Iron-doped crystals and their calculated density of states near the Fermi level, substitution energy and maximum atomic spin moment

For 12 iron-doped crystals we calculated the density of states near the Fermi level, substitution energy and maximum atomic spin moment with r2SCAN in VASP 6.6.1, and the table collects the results.

```
crystal  crystal structure                      defect  DOS within 0.4 eV of the Fermi level (states/eV per atom)  substitution energy (eV)  max. spin moment of an atom (μB)
VO2               P4_2/mnm  Fe-doped, cell of 24 atoms                                                       0.44                     3.396                             4.007
Mg3CuO4              Pm-3m  Fe-doped, cell of 32 atoms                                                       0.20                     3.333                             3.964
AgPt3           Cu3Au type  Fe-doped, cell of 32 atoms                                                       0.82                    −1.128                             3.552
MoN               P6_3/mmc  Fe-doped, cell of 32 atoms                                                       0.37                     0.855                             3.398
HgPt5P              P4/mmm  Fe-doped, cell of 28 atoms                                                       0.41                     0.281                             3.321
Rh                     fcc  Fe-doped, cell of 27 atoms                                                       1.30                    −0.262                             3.304
MnGaCo2            Heusler  Fe-doped, cell of 32 atoms                                                       0.72                     0.592                             3.122
TaCo6W              P4/mmm  Fe-doped, cell of 32 atoms                                                       0.67                    −0.581                             3.113
TiH2              fluorite  Fe-doped, cell of 24 atoms                                                       0.42                     2.183                             2.737
CoSi2             fluorite  Fe-doped, cell of 48 atoms                                                       0.36                     1.091                             2.712
LiPd2Sn            Heusler  Fe-doped, cell of 32 atoms                                                       0.39                     1.662                             2.547
Mn3Al10           P6_3/mmc  Fe-doped, cell of 26 atoms                                                       0.38                    −0.076                             2.186
```

If you scan the maximum atomic spin moment column, the top value belongs to Fe-doped VO2 with 4.007 μB and the bottom value to Fe-doped Mn3Al10 with 2.186 μB. Sorting by substitution energy tells you little about the maximum atomic spin moment. The two don't follow each other in any obvious way in this set.